# Computed density of states near the Fermi level and work function for films that contain copper

The following table summarizes the density of states near the Fermi level and work function of 6 films that contain copper, as calculated with Quantum ESPRESSO 7.5 at the WC level. The crystal structures had been relaxed beforehand with PBEsol.

```json
[
  {"crystal": "Hf2NiCu(010)", "crystal structure": "Amm2", "film": "9.7 Å", "DOS within 0.2 eV of the Fermi level (states/eV per atom)": 0.96, "work function (eV)": 3.77},
  {"crystal": "TlCu2Se2(100)", "crystal structure": "I4/mmm", "film": "7.6 Å", "DOS within 0.2 eV of the Fermi level (states/eV per atom)": 0.53, "work function (eV)": 5.00},
  {"crystal": "BaCu4As2(10-10)", "crystal structure": "R-3m", "film": "6.0 Å", "DOS within 0.2 eV of the Fermi level (states/eV per atom)": 0.35, "work function (eV)": 3.31},
  {"crystal": "CuAg(111)", "crystal structure": "–", "film": "9 Å, Cu at the surface", "DOS within 0.2 eV of the Fermi level (states/eV per atom)": 0.30, "work function (eV)": 4.62},
  {"crystal": "CuAu2(0001)", "crystal structure": "P-3m1", "film": "19.9 Å", "DOS within 0.2 eV of the Fermi level (states/eV per atom)": 0.29, "work function (eV)": 4.93},
  {"crystal": "Cu3Sn(0001)", "crystal structure": "–", "film": "8 Å, Sn at the surface", "DOS within 0.2 eV of the Fermi level (states/eV per atom)": 0.28, "work function (eV)": 4.54}
]
```

The largest work function in the table is found for TlCu2Se2(100) (5.00 eV), and the smallest for BaCu4As2(10-10) (3.31 eV). For the crystals in the table, the work function gives no clear indication of the density of states near the Fermi level.